A table of surface energy and mean nearest-neighbour distance for films with (100) faces

The table below lists the surface energy and mean nearest-neighbour distance of 16 films with (100) faces, and every value in it was calculated with SevenNet-l3i5 in SevenNet 0.13.0.

\begin{tabular}{lrrrr}
\hline
crystal & crystal structure & film & surface energy (J/m²) & mean nearest-neighbour distance (Å) \\
\hline
HfTiSi2(100) & Pmn2\_1 & 3.7 Å & 1.976 & 2.4959 \\
TlS(100) & I4/mcm & 11.5 Å & 0.117 & 2.7790 \\
Zr2InNi2(100) & P4/mbm & 3.6 Å & 1.494 & 2.6072 \\
TiSi(100) & Cmmm & 9.0 Å & 1.391 & 2.6304 \\
PdPtSiGe(100) & Pmn2\_1 & 3.6 Å & 0.824 & 2.4326 \\
NiSi(100) & Pnma & 10.4 Å & 1.912 & 2.2950 \\
TiO2(100) & P4\_2/mnm & 4.6 Å & 0.595 & 1.8239 \\
Ti2N(100) & rutile & 5.0 Å & 1.880 & 2.0225 \\
TaNi3(100) & Pmmn & 6.4 Å & 1.651 & 2.5234 \\
V8N(100) & P4\_2/mnm & 17.2 Å & 2.511 & 2.1962 \\
In3AsP2(100) & I-4m2 & 4.3 Å & 0.443 & 2.5465 \\
MnGaNi2(100) & I4/mmm & 5.6 Å & 1.556 & 2.4892 \\
Mg5ZnO6(100) & C2/m & 6.4 Å & 0.857 & 2.1185 \\
Cu2SiTe3(100) & Imm2 & 4.2 Å & 0.255 & 2.5095 \\
AlCo2Ni(100) & I4/mmm & 5.3 Å & 2.166 & 2.4491 \\
TiW(100) & Cmmm & 7.8 Å & 2.823 & 2.6535 \\
\hline
\end{tabular}

Reading down the column, we find that the mean nearest-neighbour distance is largest for TlS(100), at 2.7790 Å, and smallest for TiO2(100), at 1.8239 Å. Sorting the table by surface energy leaves the values of mean nearest-neighbour distance in no recognisable order, so the two appear unrelated in this set.